Computed change in volume per atom and distance to the site's neighbours of point defects in crystals that contain germanium

Computed values of the change in volume per atom and distance to the site's neighbours are given for 8 point defects in crystals that contain germanium. We used GFN1-xTB within tblite.

| crystal | crystal structure | defect | change in volume (%) | mean distance to neighbours (Å) |
|---|---|---|---|---|
| Ge5Sn3 | P-43m | 16.7% C | −13.66 | 2.0514 |
| Si3Ge2 | R3m | 16.7% B | −8.09 | 2.2269 |
| Si3Ge3Sn2 | Cm | 25% Ga | −2.44 | 2.4887 |
| GeSn | R-3m | 25% P | −2.37 | 2.5037 |
| Si2Ge2Sn | R3m | P-doped, cell of 30 atoms | −0.06 | 2.5614 |
| Ge | diamond | 6.25% As | −0.32 | 2.5753 |
| SiGe5Sn2 | P3m1 | In-doped, cell of 32 atoms | −1.24 | 2.6486 |
| SiGe3 | P3m1 | Sb-doped, cell of 36 atoms | 0.90 | 2.6722 |

In most cases, the crystals with a larger change in volume per atom also have a larger distance to the site's neighbours. P-doped Si2Ge2Sn and In-doped SiGe5Sn2 form an exception. P-doped Si2Ge2Sn leads in change in volume per atom, with −0.06 % against −1.24 %. Its distance to the site's neighbours is smaller nonetheless, with 2.5614 Å against 2.6486 Å. Sb-doped SiGe3 has the largest change in volume per atom in the table, at 0.90 %. Ge5Sn3 with 16.7% C has the smallest, at −13.66 %.